Below are 8 crystals that contain titanium with their band gap and mean nearest-neighbour distance. The values come from calculations with LDA, run in GPAW 26.7.0. The mean atomic mass is not a calculated result. It follows from the formula.

| crystal | structure | band gap (eV) | mean nearest-neighbour distance (Å) | mean atomic mass (u) |
|---|---|---|---|---|
| TiRu2Sn | Heusler | 0.000 | 2.6717 | 92 |
| Ti4ZnSnN2 | P-6m2 | 0.000 | 2.2450 | 50 |
| TiVSi2 | Cmmm | 0.000 | 2.4865 | 39 |
| TiVGe2 | Pmm2 | 0.000 | 2.6049 | 61 |
| ZrHf2TiS8 | P-42m | 0.515 | 2.4297 | 63 |
| TiNiSi | half-Heusler | 0.816 | 2.3683 | 45 |
| HfTiPb2O6 | P4/mmm | 1.569 | 2.1199 | 74 |
| BaTiO3 | P4mm | 1.802 | 2.0837 | 47 |

Most pairs of crystals follow one pattern. The one with the larger mean nearest-neighbour distance has the smaller band gap. An exception is ZrHf2TiS8. It has a larger mean nearest-neighbour distance than Ti4ZnSnN2 (2.4297 Å and 2.2450 Å), yet a larger band gap (0.515 eV and 0.000 eV).